Calculations with LDA in FLEUR gave the minimum direct gaps of the 6 crystals of space group Imm2 in this table. A separate method, PBE, was used to relax the structures first. The formula alone fixes the mean atomic mass, so it is not a result of the calculations.

| crystal | mean atomic mass (u) | minimum direct gap (eV) |
|---|---|---|
| Al2InP3 | 43.62 | 1.56 |
| LaLuAl2O6 | 46.38 | 4.38 |
| LaAl2BiO6 | 49.78 | 3.11 |
| Si2Sn | 58.29 | 0.59 |
| Al2InAs3 | 65.59 | 0.68 |
| Al2InSb3 | 89.01 | 0.41 |

Crystals with a higher mean atomic mass mostly have a smaller minimum direct gap. Compare LaLuAl2O6 and Al2InP3: LaLuAl2O6 has the higher mean atomic mass (46.38 u, 43.62 u), but the larger minimum direct gap (4.38 eV, 1.56 eV). At 4.38 eV, the minimum direct gap of LaLuAl2O6 is the largest. At 0.41 eV, that of Al2InSb3 is the smallest.